## Band gap, density and volume per atom of crystals of space group Cm that contain sulfur

The table below lists the band gap, density and volume per atom of 11 crystals of space group Cm that contain sulfur, all calculated with r2SCAN+rVV10 in VASP 6.6.1.

```json
[
  {"crystal": "Al3AsSeS2", "band gap (eV)": 0.000, "density (g/cm³)": 3.4, "volume per atom (Å³)": 20.711},
  {"crystal": "ReMo2S6", "band gap (eV)": 0.000, "density (g/cm³)": 5.9, "volume per atom (Å³)": 17.976},
  {"crystal": "Nb2Sn2Se3S5", "band gap (eV)": 0.000, "density (g/cm³)": 4.8, "volume per atom (Å³)": 23.639},
  {"crystal": "NbWS4", "band gap (eV)": 0.000, "density (g/cm³)": 6.0, "volume per atom (Å³)": 18.675},
  {"crystal": "NbMo2S6", "band gap (eV)": 0.000, "density (g/cm³)": 4.8, "volume per atom (Å³)": 18.292},
  {"crystal": "TiSn2Se3S3", "band gap (eV)": 0.276, "density (g/cm³)": 4.8, "volume per atom (Å³)": 23.713},
  {"crystal": "TiSn2Se2S4", "band gap (eV)": 0.439, "density (g/cm³)": 4.6, "volume per atom (Å³)": 23.145},
  {"crystal": "ZrSn2Se3S3", "band gap (eV)": 0.624, "density (g/cm³)": 4.9, "volume per atom (Å³)": 24.867},
  {"crystal": "HfSn2Se3S3", "band gap (eV)": 0.682, "density (g/cm³)": 5.6, "volume per atom (Å³)": 24.642},
  {"crystal": "In2SeS", "band gap (eV)": 1.019, "density (g/cm³)": 5.1, "volume per atom (Å³)": 27.957},
  {"crystal": "Na4SeS5", "band gap (eV)": 1.318, "density (g/cm³)": 2.6, "volume per atom (Å³)": 21.040}
]
```

The band gap increased step by step along TiSn2Se3S3 0.276 eV, ZrSn2Se3S3 0.624 eV, HfSn2Se3S3 0.682 eV, where only one element changed, going down its group. A larger band gap tended to go with a larger volume per atom in this set. Na4SeS5 did not follow this tendency. Its band gap was larger than that of TiSn2Se3S3 (1.318 eV against 0.276 eV), yet its volume per atom was smaller, at 21.040 Å³ against 23.713 Å³. A mean band gap of 0.000 eV was found for the 3 crystals that contain niobium, and one of 0.545 eV for all others.